# Table of maximum gap near the Fermi level, distance to the site's neighbours, substitution energy and change in volume per atom for nickel-doped crystals

The table below lists the maximum gap near the Fermi level, distance to the site's neighbours, substitution energy and change in volume per atom of 12 nickel-doped crystals, calculated with r2SCAN+rVV10 in the unnamed plane-wave code.

```
crystal,crystal structure,defect,max. gap near the Fermi level (eV),mean distance to neighbours (Å),substitution energy (eV),change in volume (%)
BaCu2O2,I4_1/amd,"Ni-doped, cell of 30 atoms",0.99,1.8112,0.43,-0.1
Sb2S3,Pnma,"Ni-doped, cell of 40 atoms",0.35,2.3073,0.90,-0.9
HgSe,P3_221,"Ni-doped, cell of 24 atoms",0.22,2.3495,0.98,-4.2
SnS2,CdI2 type,"Ni-doped, cell of 27 atoms",1.00,2.3246,1.19,-2.2
CdGeP2,I-42d,"Ni-doped, cell of 32 atoms",0.64,2.1942,1.32,-1.3
AlGa3P4,P-43m,"Ni-doped, cell of 32 atoms",1.03,2.2587,1.91,-1.0
GaN,wurtzite,"Ni-doped, cell of 36 atoms",1.12,1.9393,3.01,-0.2
Li2O,Pnma,"Ni-doped, cell of 48 atoms",1.66,2.1531,3.64,1.2
SiC,P3m1,"Ni-doped, cell of 70 atoms",0.77,1.9491,4.43,0.2
AlN,zinc blende,"Ni-doped, cell of 54 atoms",1.68,1.9373,4.96,0.2
GeO2,P3_121,"Ni-doped, cell of 27 atoms",1.42,1.7865,5.03,0.0
ZnAl2O4,spinel,"Ni-doped, cell of 56 atoms",1.84,1.9594,5.96,0.2
```

The substitution energy mostly rises along with the maximum gap near the Fermi level. Ni-doped AlGa3P4 and Ni-doped SiC go against this: Ni-doped AlGa3P4 has a maximum gap near the Fermi level of 1.03 eV and Ni-doped SiC one of 0.77 eV, but the substitution energy is 1.91 eV for Ni-doped AlGa3P4 and 4.43 eV for Ni-doped SiC, so that of Ni-doped AlGa3P4 is lower. The largest maximum gap near the Fermi level belongs to Ni-doped ZnAl2O4, and the smallest to Ni-doped HgSe. The defects are neutral, and their energies are for atoms exchanged with the pure elements.